Table of crystals that contain niobium with mean nearest-neighbour distance, density and formation energy

15 crystals that contain niobium, each with its mean nearest-neighbour distance, density and formation energy. The numbers come from my BLYP calculations in SIESTA.

| crystal | mean nearest-neighbour distance (Å) | density (g/cm³) | formation energy (eV/atom) |
|---|---|---|---|
| NbMo3C2N2 (Pm) | 2.22 | 8.2 | -0.447 |
| NbSnPb2O6 (P4/mmm) | 2.24 | 8.0 | -1.795 |
| Nb3Ga (Pm-3n) | 2.71 | 8.0 | -0.103 |
| Nb2O5 (Pbam) | 1.88 | 3.5 | -2.835 |
| Na2TaNbO6 (R3) | 2.04 | 5.5 | -2.803 |
| KLiNb2O6 (R3) | 2.01 | 4.1 | -2.793 |
| Sr2TiNbO6 (P4/mmm) | 2.19 | 5.2 | -3.265 |
| K2TaNbO6 (R3m) | 2.11 | 5.5 | -2.820 |
| Ta2Nb3VN6 (P3) | 2.10 | 9.2 | -1.280 |
| TaNbO5 (Pmc2_1) | 1.88 | 4.7 | -2.938 |
| Nb5VN6 (P-6) | 2.10 | 7.1 | -1.270 |
| KNaTaNbO6 (R3) | 2.09 | 5.4 | -2.802 |
| Zr4HfNbN6 (Cm) | 2.29 | 8.1 | -1.782 |
| Li2TaNbO6 (C2) | 2.00 | 4.9 | -2.800 |
| Na2TaNbO6 (C2) | 2.07 | 4.8 | -2.737 |

The formation energy and the density tend to rise together in this table. Compare Na2TaNbO6 (C2) and K2TaNbO6. The formation energy of Na2TaNbO6 (C2) is higher (-2.737 eV/atom against -2.820 eV/atom), but its density, 4.8 g/cm³, is lower than that of K2TaNbO6, 5.5 g/cm³. Of all entries, Nb3Ga has the highest formation energy (-0.103 eV/atom) and Sr2TiNbO6 the lowest (-3.265 eV/atom).